The table below lists the elastic constant C44, Young's modulus and maximum zone-centre phonon frequency without LO shift of 12 crystals of space group P4mm, which we calculate with MACE-MPA-0 in MACE 0.3.16.

```
crystal      C44 (GPa)  Young's modulus (GPa)  max. phonon at Γ, no LO shift (cm⁻¹)
Fe3CoNiPt       109.90                  193.8                                230.71
Mn2Pt3Ir3B2      17.10                  139.0                                733.70
Mn2Ni3Pd3N2      39.62                  141.0                                615.28
Al9AgIrRu        19.44                   73.2                                325.58
TiVCN           137.32                  408.3                                618.23
Ti3Ta2CuRh4      70.56                  160.7                                267.93
AlNiRuMo        103.09                  232.7                                257.08
TiCuAgRu         53.72                   84.8                                198.01
NaLiFe2P2        25.82                   88.2                                355.99
BaPd2SbP         27.13                   57.2                                229.60
Al3CuPtIr        91.09                  129.9                                345.28
ZrNb5CN5         44.50                  239.3                                614.67
```

- The table places TiVCN at one end of the elastic constant C44 range, with 137.32 GPa, and Mn2Pt3Ir3B2 at the other, with 17.10 GPa.
- In most cases, a higher elastic constant C44 goes together with a higher Young's modulus.
- Compare TiCuAgRu with Mn2Pt3Ir3B2: TiCuAgRu has the higher elastic constant C44, 53.72 GPa against 17.10 GPa, while its Young's modulus of 84.8 GPa is lower than the 139.0 GPa of Mn2Pt3Ir3B2.